Computed effective hole mass and minimum direct gap in crystals that contain antimony

In this table you will find 15 crystals that contain antimony. I computed their effective hole mass and minimum direct gap with r2SCAN+D3(BJ), running VASP. I should add that the structures themselves were relaxed earlier with PBE+D3(BJ), not with the method used for these values. Calculations of this kind leave open whether each of these crystals can be made. A few exist only on paper.

```
crystal              hole mass (mₑ)  minimum direct gap (eV)
BiSb3Te4Se2 (Pm)              0.062                      0.3
Sb6Te6Se2S (Cm)               0.088                      0.4
BiSb3S6 (R3m)                 0.300                      0.4
Bi2Sb2Te3S3 (R3m)             0.424                      0.5
Bi2Sb4Te3Se6 (C2/m)           0.123                      0.5
Bi2Sb2Se3S3 (R3m)             0.339                      0.5
Bi2Sb2Te5S (Pm)               0.102                      0.5
BiSbTeSe2 (R3m)               0.128                      0.6
Sb2Te3 (Pnma)                 1.509                      0.6
Bi2Sb2Te3S3 (Cm)              0.180                      0.6
SnPbSbP (R3m)                 0.269                      1.0
Sb2Se3 (Pnma)                 0.425                      1.0
Sb2S3 (Pnma)                  0.576                      1.3
SbSBr (Pnma)                  0.693                      2.1
BiSbI6 (R3)                   1.386                      2.4
```

If we sort the table by effective hole mass, BiSb3Te4Se2 comes at one end with 0.062 mₑ and Sb2Te3 at the other with 1.509 mₑ. Where the effective hole mass is larger, the minimum direct gap is mostly larger as well. I would point to Bi2Sb2Te3S3 (R3m) and BiSbTeSe2 as a case that goes against this. Although Bi2Sb2Te3S3 (R3m) has the larger effective hole mass (0.424 mₑ, compared with 0.128 mₑ), its minimum direct gap (0.5 eV) is smaller than that of BiSbTeSe2 (0.6 eV). If I average the effective hole mass over the 6 crystals that contain selenium, I get 0.194 mₑ. For the rest the mean is 0.604 mₑ. Down the group, the effective hole mass does not change in one direction throughout: Sb2S3 0.576 mₑ, Sb2Se3 0.425 mₑ, Sb2Te3 1.509 mₑ.